For 15 crystals of space group I4_1/amd, density and volume per atom were calculated with PBE, using VASP. Mean atomic masses come from the formulas, not from the calculations.

| crystal | density (g/cm³) | mean atomic mass (u) | volume per atom (Å³) |
|---|---|---|---|
| Ti | 4.6 | 47.9 | 17.4 |
| Ag | 9.1 | 107.9 | 19.7 |
| Li2F | 1.9 | 11.0 | 9.6 |
| Sr2Tl | 4.5 | 126.5 | 47.0 |
| Co | 8.2 | 58.9 | 12.0 |
| Ba2Sr | 3.2 | 120.8 | 61.9 |
| Na2Ga | 2.3 | 38.6 | 27.8 |
| F | 5.7 | 19.0 | 5.5 |
| SnC2 | 4.4 | 47.6 | 17.9 |
| Ta2Br | 11.6 | 147.3 | 21.1 |
| Rh | 11.0 | 102.9 | 15.6 |
| Au | 16.6 | 197.0 | 19.7 |
| Tl2Ge | 7.1 | 160.5 | 37.4 |
| SnSe2 | 5.0 | 92.2 | 30.4 |
| Be | 1.6 | 9.0 | 9.4 |

The density is highest for Au, at 16.6 g/cm³, and lowest for Be, at 1.6 g/cm³. Where the mean atomic mass is higher, the density is usually higher too. Compare Sr2Tl and Co: the mean atomic mass is higher for Sr2Tl (126.5 u, against 58.9 u), but the density is lower (4.5 g/cm³, against 8.2 g/cm³). Although the atoms of Sr2Tl are heavier than those of Co, Sr2Tl is less dense. The reason is volume per atom: 47.0 Å³ for Sr2Tl, 12.0 Å³ for Co. Ba2Sr is also an exception. Its mean atomic mass is higher than that of F (120.8 u against 19.0 u), yet its density is lower (3.2 g/cm³ against 5.7 g/cm³). Ba2Sr has the heavier atoms, yet it is the less dense of the two. Its atoms take up more room, 61.9 Å³ per atom against 5.5 Å³ for F, and this accounts for the difference.